Distance to the site's neighbours, change in volume per atom and substitution energy for a set of point defects in crystals that contain copper

The table lists distance to the site's neighbours, change in volume per atom and substitution energy for 12 point defects in crystals that contain copper. All values were calculated with PET-OMat-S in UPET.

| crystal | crystal structure | defect | mean distance to neighbours (Å) | change in volume (%) | substitution energy (eV) |
|---|---|---|---|---|---|
| GaCuSeS | Cc | Cl-doped, +0.75% biaxial strain in the (001) plane, cell of 32 atoms | 2.7305 | 1.73 | 0.6 |
| BaZnCuAs2 | I-4m2 | Hf-doped, cell of 25 atoms | 3.7930 | 1.64 | 1.2 |
| Al2NiCu2Ag | P4mm | Li-doped, cell of 24 atoms | 2.5574 | 0.67 | 0.3 |
| CaCuAs | P6_3/mmc | Ge-doped, cell of 24 atoms | 2.3986 | 0.33 | 1.1 |
| Hf2Cu | I4/mmm | Sc-doped, cell of 27 atoms | 3.0367 | 0.11 | 0.2 |
| Ti3CoCuRu | P4mm | W-doped, cell of 24 atoms | 2.8094 | 0.09 | 1.5 |
| CuAu4 | R-3m | Ag-doped, cell of 35 atoms | 2.9337 | -0.04 | -0.2 |
| CuBi | NiAs type | Sb-doped, cell of 32 atoms | 2.7626 | -0.57 | -0.2 |
| Cu2Sb | P4/nmm | Co-doped, −1.5% biaxial strain in the (001) plane, cell of 24 atoms | 2.6839 | -0.76 | 0.0 |
| KCu4S3 | P4/mmm | Ba-doped, cell of 32 atoms | 3.5794 | -0.79 | -1.7 |
| Cu4Te3Se | P-6m2 | As-doped, cell of 32 atoms | 2.6174 | -1.32 | 0.1 |
| GaInCu2O4 | P-3m1 | Si-doped, cell of 32 atoms | 1.8820 | -1.48 | -0.2 |

Of all entries, W-doped Ti3CoCuRu has the highest substitution energy (1.5 eV) and Ba-doped KCu4S3 the lowest (-1.7 eV). A tendency is seen: as the substitution energy rises, the change in volume per atom mostly rises with it. Against this trend, the change in volume per atom of W-doped Ti3CoCuRu (0.09 %) is smaller than that of Cl-doped GaCuSeS (1.73 %), even though the substitution energy of W-doped Ti3CoCuRu (1.5 eV) is higher than that of Cl-doped GaCuSeS (0.6 eV).

The defects are neutral. Their energies are for atoms exchanged with the pure elements.